The following table contains the elastic constant C44 and bulk modulus of 12 crystals of space group P6_3/mmc. These values were obtained by calculation with PET-MAD-S 1.6, run in UPET 0.3.1. The mean atomic mass was determined from the chemical formula and not from the calculations.

```
crystal   C44 (GPa)  mean atomic mass (u)  bulk modulus (GPa)
Sn             16.6                118.71               38.86
LiBeSb         10.4                 45.90               41.02
NaAgAs         20.1                 68.59               54.98
Ge             30.9                 72.63               59.64
AlInS3         43.1                 47.60               85.60
Al             25.3                 26.98               86.09
Ti3SiGe2      108.4                 52.82              111.99
Zr4SiC3       131.0                 53.63              171.03
Pd             33.9                106.42              171.28
Ti4SiC3       157.9                 31.95              190.52
Ta2CS         118.4                101.49              192.07
Ta4SiC3       175.3                 98.49              217.57
```

The table showed a tendency for the elastic constant C44 to be higher in crystals where the bulk modulus was higher. Compared with Ti3SiGe2, Pd had a higher bulk modulus, 171.28 GPa against 111.99 GPa, and yet a lower elastic constant C44, 33.9 GPa against 108.4 GPa, contrary to the tendency. The elastic constant C44 of Zr4SiC3 was 131.0 GPa and that of Pd was 33.9 GPa, a clear difference, while their bulk modulus was nearly equal at 171.03 GPa and 171.28 GPa.